Elastic constant C11 and lattice parameter c of crystals of the WC type

Calculated values of elastic constant C11 and lattice parameter c for 11 crystals of the WC type follow. Method: PET-OMAD-S, program: UPET 0.3.1.

| crystal | C11 (GPa) | c (Å) |
|---|---|---|
| CuRu | 342.2 | 4.30 |
| CuPt | 346.7 | 4.28 |
| YTe | 99.4 | 3.98 |
| ZrSe | 182.8 | 3.61 |
| TiSe | 192.6 | 3.36 |
| VSe | 232.0 | 3.23 |
| ZrN | 378.1 | 2.89 |
| WN | 556.5 | 2.88 |
| HfN | 447.4 | 2.88 |
| MoN | 490.1 | 2.83 |
| VN | 618.0 | 2.62 |

A larger lattice parameter c tends to go with a lower elastic constant C11 in this set. Counterexample: CuRu, lattice parameter c 4.30 Å, elastic constant C11 342.2 GPa, against ZrSe, lattice parameter c 3.61 Å, elastic constant C11 182.8 GPa. The lattice parameter c is larger for CuRu, the elastic constant C11 higher. For the remaining entries the mean elastic constant C11 is 232.6 GPa, against 498.0 GPa for the 5 that contain nitrogen. Of all entries, VN reaches the highest elastic constant C11 (618.0 GPa), while YTe has the lowest (99.4 GPa).